We report calculated density of states near the Fermi level and Fermi velocity for 16 crystals of space group Cmmm. Calculations used PBE in FLEUR. Input structures were relaxed with LDA in a separate step. Unlike the other columns, the mean atomic mass follows from the chemical formula rather than from calculation.

```
crystal  DOS within 0.2 eV of the Fermi level (states/eV per atom)  mean atomic mass (u)  mean Fermi velocity (×10⁵ m/s)
CoRu3                                                         1.41                 90.54                             3.8
FeRu                                                          1.28                 78.46                             3.9
Fe3Co                                                         1.01                 56.62                             3.1
CoMo3                                                         0.71                 86.70                             4.3
VSi                                                           0.70                 39.51                             4.4
TaW                                                           0.68                182.39                             7.0
CoCu3                                                         0.64                 62.39                             4.1
ZrSi                                                          0.44                 59.65                             5.2
HfSi                                                          0.42                103.29                             5.4
TaSi                                                          0.40                104.52                             8.5
AgAuSb2                                                       0.39                137.09                            12.2
Ag3Pt                                                         0.31                129.67                             8.2
LiAg3                                                         0.30                 82.64                            10.6
Ag3Pd                                                         0.30                107.51                             9.0
Ag3Au                                                         0.27                130.15                            12.1
ZnAg3                                                         0.23                 97.25                            11.4
```

Crystals with a higher Fermi velocity tend to have a lower density of states near the Fermi level. For AgAuSb2 and LiAg3 the trend does not hold: AgAuSb2 has the higher Fermi velocity (12.2 ×10⁵ m/s, 10.6 ×10⁵ m/s for LiAg3), and its density of states near the Fermi level of 0.39 states/eV per atom is higher than the 0.30 states/eV per atom of LiAg3.

Another exception concerns VSi and CoCu3. Although VSi has the higher Fermi velocity of the two (4.4 ×10⁵ m/s against 4.1 ×10⁵ m/s), the density of states near the Fermi level of VSi is higher (0.70 states/eV per atom against 0.64 states/eV per atom). The density of states near the Fermi level averages 0.30 states/eV per atom over the 6 entries that contain silver and 0.77 states/eV per atom over all other entries.